Listed below are 12 point defects in crystals that contain silicon, each with its change in volume per atom and distance to the site's neighbours, all calculated with r2SCAN as implemented in the unnamed plane-wave code.

```
crystal   crystal structure                      defect  change in volume (%)  mean distance to neighbours (Å)
Mg2SiO4               P-3m1                    12.5% Na                   2.0                             2.23
Pd2Si                 P-62m  Co-doped, cell of 27 atoms                  -1.2                             2.28
SiC                     R3m                    14.3% Se                  10.4                             2.31
Si2GeSn               P-4m2                    12.5% Al                   1.2                             2.54
CoSi                  P2_13  Mn-doped, cell of 32 atoms                   1.6                             2.56
NiSi2              fluorite  Sc-doped, cell of 24 atoms                   5.7                             2.60
WSi2                 I4/mmm  Ru-doped, cell of 48 atoms                  -0.3                             2.62
TiTaSi4                Amm2  Mo-doped, cell of 30 atoms                   0.2                             2.65
RuSi                  P2_13                      25% Ir                   1.2                             2.71
W2Mo3Si3               Ibam                    16.7% Bi                   6.5                             2.72
NiRuSiGe               P2_1                      25% Au                   3.1                             2.74
CeCo2Si2             I4/mmm  Ba-doped, cell of 25 atoms                   3.5                             3.17
```

Of the crystals listed, SiC with 14.3% Se has the largest change in volume per atom, at 10.4 %, and Co-doped Pd2Si the smallest change in volume per atom, at -1.2 %. The table offers no clear connection between the change in volume per atom of a crystal and its distance to the site's neighbours.